Results for crystals that contain lithium: volume per atom, density and band gap

The table lists the volume per atom, density and band gap of 10 crystals that contain lithium, calculated with r2SCAN in VASP 6.6.1. No calculation is needed for the mean atomic mass, which is fixed by the formula.

\begin{tabular}{lrrrr}
\hline
crystal & volume per atom (Å³) & mean atomic mass (u) & density (g/cm³) & band gap (eV) \\
\hline
LiInS2 (I-42d) & 22.8 & 46.47 & 3.4 & 2.7 \\
Li3Zn2 (R-3m) & 14.8 & 30.32 & 3.4 & 0.0 \\
LiVMnF6 (P4\_2nm) & 11.5 & 25.20 & 3.7 & 0.0 \\
Li2ZrN2 (P-3m1) & 10.1 & 26.62 & 4.4 & 2.1 \\
LiNb2O4 (spinel) & 11.4 & 36.68 & 5.4 & 0.0 \\
LiMgPdSn (P4/nmm) & 17.2 & 64.09 & 6.2 & 0.0 \\
LiLaZrHfO6 (I-4) & 13.2 & 51.16 & 6.4 & 4.3 \\
LiAg3 (P6\_3/mmc) & 16.6 & 82.64 & 8.3 & 0.0 \\
LiAu (NiAs type) & 18.3 & 101.95 & 9.2 & 0.0 \\
LiHg3 (P6\_3/mmc) & 21.6 & 152.18 & 11.7 & 0.0 \\
\hline
\end{tabular}

There is a positive tendency: where the mean atomic mass is higher, the density is usually higher. Compare LiInS2 and Li2ZrN2: the mean atomic mass is 46.47 u for LiInS2 and 26.62 u for Li2ZrN2, so LiInS2 has the higher mean atomic mass. Its density is nevertheless lower, at 3.4 g/cm³ against 4.4 g/cm³. The volume per atom explains why LiInS2 is the less dense of the two despite its heavier atoms: 22.8 Å³ for LiInS2, compared with 10.1 Å³ for Li2ZrN2.